### Results for crystals that contain selenium: longitudinal speed of sound and Poisson's ratio

The table below lists the longitudinal speed of sound and Poisson's ratio of 14 crystals that contain selenium, calculated with PET-MAD-S 1.6 in UPET. The column for mean atomic mass is computed from the formula of each crystal and is independent of the method used.

| crystal | structure | longitudinal speed of sound (km/s) | mean atomic mass (u) | Poisson's ratio |
|---|---|---|---|---|
| CuPSe | Pnma | 4.81 | 57.8 | 0.3090 |
| GaCuSe2 | I-42d | 4.27 | 72.8 | 0.3094 |
| Zn4AlGaAg2Se8 | Amm2 | 4.08 | 75.4 | 0.3258 |
| Mg3Te2Se | Imm2 | 4.03 | 67.8 | 0.3320 |
| GaCuTeSe | P3m1 | 3.89 | 85.0 | 0.3060 |
| Zn6Te5Se | Cm | 3.82 | 92.4 | 0.2844 |
| Pd4Sb4Te3Se | R3 | 3.74 | 114.5 | 0.3250 |
| Cd2Cu4Si2Te3Se5 | Cm | 3.67 | 82.1 | 0.3482 |
| Ba2SeS3 | P1 | 3.58 | 75.0 | 0.3314 |
| CuAgHgSnSe4 | I-4 | 3.41 | 100.8 | 0.3594 |
| Ag3Bi2AsSe6 | P-3m1 | 3.40 | 107.5 | 0.3505 |
| Pd4Bi4Te3Se | R3 | 3.40 | 143.6 | 0.3318 |
| Hg4TeSe3 | Cm | 2.70 | 145.9 | 0.3924 |
| Cs2SeBrF6 | Fm-3m | 2.37 | 53.9 | 0.3968 |

In general, the longitudinal speed of sound is lower where the Poisson's ratio is higher, with some exceptions. The tendency does not hold for GaCuSe2 and Zn6Te5Se: with 0.3094 the Poisson's ratio of GaCuSe2 is higher than the 0.2844 of Zn6Te5Se, while the longitudinal speed of sound of GaCuSe2, 4.27 km/s, is higher than that of Zn6Te5Se, 3.82 km/s. The mean longitudinal speed of sound is 4.01 km/s for the 5 crystals that contain copper and 3.46 km/s for all other crystals in the table. The highest longitudinal speed of sound in the table belongs to CuPSe (4.81 km/s), the lowest to Cs2SeBrF6 (2.37 km/s).